## Crystals that contain silicon: minimum direct gaps

We calculated the minimum direct gaps of 15 crystals that contain silicon with HLE17 in VASP 6.6.1, and the results are listed below. For the geometry, we relied on structures that had already been relaxed with r2SCAN. Unlike the other columns, the mean atomic mass needs no calculation: it comes straight from the formula.

```
crystal     structure  mean atomic mass (u)  minimum direct gap (eV)
SiC            P6_3mc                 20.05                    4.216
Si4SnC5          P3m1                 29.11                    2.762
SiO2           C222_1                 20.03                    7.055
Si11Sn           P3m1                 35.64                    0.479
CdAg2SiSe4      I-42m                 84.01                    1.319
SiSe2          C222_1                 62.01                    2.270
Si4GeC5          P3m1                 24.50                    3.797
ZrSi4C5          P3m1                 26.36                    1.206
ZnSiP2          P-4m2                 38.85                    1.552
Ti2SiGeO8       I-4m2                 27.04                    2.534
SiGe            P-3m1                 50.36                    0.461
SiGeSn2O8       I-4m2                 38.84                    2.067
Zr2SiGeO8       I-4m2                 34.26                    4.989
Si11Ge           P3m1                 31.80                    1.544
SiSn            P-6m2                 73.40                    0.363
```

Looking down the minimum direct gap column, the largest value belongs to SiO2 (7.055 eV) and the smallest to SiSn (0.363 eV). The minimum direct gap and the mean atomic mass mostly pull in opposite directions here: a larger minimum direct gap usually comes with a lower mean atomic mass.

SiSe2 goes against this: its minimum direct gap is larger than that of ZrSi4C5 (2.270 eV against 1.206 eV), yet its mean atomic mass is higher (62.01 u against 26.36 u). The 4 crystals that contain oxygen have a mean minimum direct gap of 4.161 eV. The others average 1.815 eV.